### Work function and density of states near the Fermi level for films with (001) faces

We calculated the work function and density of states near the Fermi level of 20 films with (001) faces at the r2SCAN+rVV10 level with VASP. The values are listed in the table below. The atomic positions and cell parameters used were those obtained from a previous PBEsol relaxation.

```
crystal	crystal structure	film	work function (eV)	DOS within 0.2 eV of the Fermi level (states/eV per atom)
VNi2(001)	Immm	3.8 Å	5.04	1.849
Ti3Sn(001)	Cmcm	4.7 Å	4.35	1.766
Pt2Mo(001)	Immm	16.5 Å	5.58	0.720
Th2CoPt(001)	–	8 Å, Pt at the surface	3.58	0.684
TiGe2(001)	Fddd	10.9 Å	4.17	0.664
Re2Te3Se(001)	–	13 Å, Se at the surface	5.01	0.645
WGe2(001)	I4/mmm	12.3 Å	4.66	0.607
ReSi(001)	P2_13	9.5 Å	4.61	0.528
RuO2(001)	–	8 Å, Ru at the surface	4.38	0.477
Ta2MoSi6(001)	C222	19.6 Å	4.01	0.460
NbPS(001)	Immm	6.0 Å	5.06	0.454
CuS2(001)	Pa-3	11.4 Å	5.31	0.440
AlMoB(001)	Cmcm	10.8 Å	4.42	0.383
GaPd2(001)	Pnma	15.6 Å	4.61	0.363
Ta4GaSe8(001)	F-43m	15.5 Å	4.73	0.354
Al2Cu(001)	P2/m	13.1 Å	4.31	0.341
Pd3B(001)	Pnma	7.2 Å	4.95	0.314
Cu(001)	fcc	10.7 Å	4.65	0.277
PdSi(001)	Pmmn	15.0 Å	4.19	0.165
YSb(001)	rock salt	15.3 Å	4.17	0.090
```

No clear relation between the work function and the density of states near the Fermi level is apparent in this table. The density of states near the Fermi level ranges from 0.090 states/eV per atom for YSb(001) to 1.849 states/eV per atom for VNi2(001). Although the work function is nearly identical for Ti3Sn(001) (4.35 eV) and AlMoB(001) (4.42 eV), their densities of states near the Fermi level differ markedly, at 1.766 states/eV per atom and 0.383 states/eV per atom.